The table below lists the surface energy and work function of 13 films that contain tin, all calculated with PBEsol in Quantum ESPRESSO.

| crystal | crystal structure | film | surface energy (J/m²) | work function (eV) |
|---|---|---|---|---|
| Cd2SnTeSe2(11-20) | P-3m1 | 8.3 Å | 0.37 | 4.5 |
| AuPdSn8(010) | C222 | 5.8 Å | 0.39 | 4.2 |
| SiGeSn2(010) | Fmm2 | 10.5 Å | 0.48 | 4.3 |
| SnPb(100) | Pmma | 11.8 Å | 0.52 | 4.2 |
| LiSn2As2(11-20) | R-3m | 6.0 Å | 0.58 | 4.2 |
| AuSn(10-10) | NiAs type | 3.8 Å | 0.61 | 4.4 |
| Ag3Sn(100) | Pmmn | 9.6 Å | 0.76 | 4.5 |
| SnP(100) | I4mm | 9.5 Å | 0.80 | 4.9 |
| CuAuSn2(001) | Pnnm | 6.4 Å | 0.94 | 4.5 |
| Sc3Sn(111) | Cu3Au type | 5.1 Å | 1.20 | 3.7 |
| Mo3Sn(0001) | P6_3/mmc | 9.3 Å | 1.62 | 4.6 |
| Ni3Sn(0001) | P6_3/mmc | 10.5 Å | 1.67 | 4.8 |
| ZrPdSn(110) | half-Heusler | 11.2 Å | 1.92 | 4.2 |

Of all the crystals in the table, SnP(100) shows the largest work function (4.9 eV) and Sc3Sn(111) the smallest (3.7 eV). The values give no clear sign that the surface energy depends on the work function here.